The table lists the band gap, minimum optical phonon frequency and birefringence of 9 crystals that contain oxygen, calculated with LDA in VASP.

| crystal | structure | band gap (eV) | min. optical phonon at Γ (cm⁻¹) | birefringence, extraordinary less ordinary index |
|---|---|---|---|---|
| PbZrO3 | P4mm | 2.08 | -59.30 | -0.0746 |
| CaZrO3 | P3m1 | 3.56 | 172.90 | -0.0674 |
| HfO2 | I4_1/amd | 4.34 | 117.32 | -0.0270 |
| CO2 | Fd-3m | 3.94 | -406.77 | 0.0000 |
| SrHf2PbO6 | Fm-3m | 3.12 | -182.08 | 0.0000 |
| Li3ClO | Pm-3m | 4.69 | 158.42 | 0.0000 |
| Sr2ZrTiO6 | Fm-3m | 2.40 | -156.10 | 0.0000 |
| Sr2TiSnO6 | I4/m | 3.20 | -36.71 | 0.0202 |
| Cs4WTeO6 | P3 | 2.13 | 42.94 | 0.0974 |

Across this table, birefringence and minimum optical phonon frequency vary without a clear connection. At 0.0974, the birefringence of Cs4WTeO6 is the highest. At -0.0746, that of PbZrO3 is the lowest.

The table lists imaginary phonon frequencies as negative numbers. A structure with an imaginary frequency is not stable in this form.